Crystals of two elements and their mean nearest-neighbour distance, Poisson's ratio and bulk modulus

Below, 11 crystals of two elements are listed together with their mean nearest-neighbour distance, Poisson's ratio and bulk modulus. All values were computed in SIESTA 5.4.2 with LDA.

```
crystal	mean nearest-neighbour distance (Å)	Poisson's ratio	bulk modulus (GPa)
PtSe2 (CdI2 type)	2.5262	0.281	78.4
PtTe2 (CdI2 type)	2.7038	0.285	72.7
SnSe (Cmcm)	2.7435	0.312	48.0
RuS2 (Pa-3)	2.2468	0.225	204.4
NbGe (rock salt)	2.5918	0.330	168.6
NbN (WC type)	2.2086	0.228	353.6
ZrO2 (P2_1/c)	2.0746	0.262	165.3
Nb3Ag (Fm-3m)	2.8104	0.404	192.1
CO (rock salt)	1.9468	0.265	209.2
TaPd (P4/nmm)	2.6633	0.372	248.7
NbP (I4_1md)	2.5079	0.274	211.1
```

With 0.404, Nb3Ag has the highest Poisson's ratio of all entries, whereas the Poisson's ratio of RuS2, 0.225, is the lowest. Poisson's ratio and mean nearest-neighbour distance are positively correlated in this set: crystals whose Poisson's ratio is higher mostly have a larger mean nearest-neighbour distance.

Compared with RuS2, CO combines a higher Poisson's ratio (0.265 versus 0.225) with a smaller mean nearest-neighbour distance (1.9468 Å versus 2.2468 Å), contrary to the tendency stated above. Likewise, NbGe combines a higher Poisson's ratio than PtTe2 (0.330 versus 0.285) with a smaller mean nearest-neighbour distance (2.5918 Å versus 2.7038 Å).